## Calculated density and volume per atom for crystals of space group Amm2 that contain tungsten

Calculated density and volume per atom for 14 crystals of space group Amm2 that contain tungsten (r2SCAN, the unnamed code). Mean atomic mass comes straight from the formula, not from the calculations.

```
crystal,density (g/cm³),mean atomic mass (u),volume per atom (Å³)
AlWSe3S,6.09,80,21.8
AlWSeS3,5.38,64,19.9
Ti3WGe8,7.75,76,16.2
ZrTi2WSi8,5.60,50,14.7
HfWO5,7.44,63,14.1
W2Si3Ge,10.51,87,13.8
W4Si7Ge,10.21,84,13.6
ZrW2MoN2,12.22,97,13.2
ZrTi2WN2,8.45,66,13.1
K2TiWO6,5.38,41,12.5
Co5W,11.48,80,11.5
AlGaW2B2,11.66,81,11.5
Ta3W2N5,15.48,98,10.5
VW2N3,13.19,77,9.7
```

- AlWSe3S has the largest volume per atom, at 21.8 Å³. VW2N3 has the smallest, at 9.7 Å³.
- On the whole, crystals with a larger volume per atom have a lower density, though not without exception.
- Against the trend, Ti3WGe8 has a density of 7.75 g/cm³, higher than the 5.38 g/cm³ of K2TiWO6, even though its volume per atom of 16.2 Å³ is larger than the 12.5 Å³ of K2TiWO6.
- Although Ti3WGe8 has the larger volume per atom, it is denser than K2TiWO6 because its mean atomic mass is higher, 76 u compared with 41 u.
- Taking only the 3 crystals that contain aluminium gives a mean volume per atom of 17.7 Å³. All other entries give 13.0 Å³.